Calculated here with r2SCAN in the unnamed plane-wave code: change in volume per atom and distance to the site's neighbours of 9 nitrogen-doped crystals, one row per crystal.

| crystal | crystal structure | defect | change in volume (%) | mean distance to neighbours (Å) |
|---|---|---|---|---|
| Cd2SO | Cmmm | N-doped, +0.5% biaxial strain in the (110) plane, cell of 32 atoms | -2.253 | 2.35 |
| TaC | rock salt | N-doped, cell of 32 atoms | -0.153 | 2.30 |
| SiSn | Cm | N-doped, cell of 32 atoms | -5.180 | 2.24 |
| LaRh3B | Pm-3m | N-doped, cell of 40 atoms | -0.171 | 2.10 |
| Mg4ZnHgSe2S4 | Cm | N-doped, cell of 24 atoms | -4.756 | 2.01 |
| Si3GeC2 | I-4m2 | N-doped, cell of 30 atoms | -1.266 | 1.94 |
| Sr2Cu3O5 | Cmmm | N-doped, cell of 40 atoms | 0.075 | 1.88 |
| OsO3 | ReO3 type | N-doped, cell of 32 atoms | 0.111 | 1.81 |
| YPO4 | I4_1/amd | N-doped, cell of 36 atoms | 0.673 | 1.62 |

Of all entries, N-doped Cd2SO comes out with the largest distance to the site's neighbours (2.35 Å) and N-doped YPO4 with the smallest distance to the site's neighbours (1.62 Å). Sorting by distance to the site's neighbours roughly reverses the order by change in volume per atom, with a larger distance to the site's neighbours usually meaning a smaller change in volume per atom. Compared with N-doped Mg4ZnHgSe2S4, N-doped TaC has a larger distance to the site's neighbours, 2.30 Å against 2.01 Å, and nevertheless a larger change in volume per atom, -0.153 % against -4.756 %. A further pair goes against the trend as well. Compared with N-doped SiSn, N-doped Cd2SO has the larger distance to the site's neighbours, 2.35 Å against 2.24 Å, but its change in volume per atom, at -2.253 %, is larger than the -5.180 % of N-doped SiSn.